Table of formation energy and minimum direct gap for crystals of two elements

The table below lists the formation energy and minimum direct gap of 9 crystals of two elements, calculated with BEEF-vdW in VASP 6.6.1.

```
crystal     structure  formation energy (eV/atom)  minimum direct gap (eV)
MgS          P4_2/mnm                       −1.51                     3.55
Ta2O5            Cmmm                       −2.87                     2.87
Mg2C     antifluorite                        0.21                     1.33
TiO2         I4_1/amd                       −3.09                     2.39
La2O3           P-3m1                       −3.52                     4.01
La2O3             R-3                       −3.45                     3.92
CdS          P4_2/mnm                       −0.66                     1.27
Si3N4          P6_3/m                       −1.07                     4.71
ZnS          P4_2/mnm                       −0.83                     2.22
```

- The minimum direct gap ranges from 1.27 eV for CdS to 4.71 eV for Si3N4.
- In most cases, the crystal with the larger minimum direct gap has the lower formation energy.
- Against the tendency, the formation energy of Si3N4 is higher than that of TiO2 (−1.07 eV/atom against −3.09 eV/atom), even though Si3N4 has the larger minimum direct gap (4.71 eV against 2.39 eV).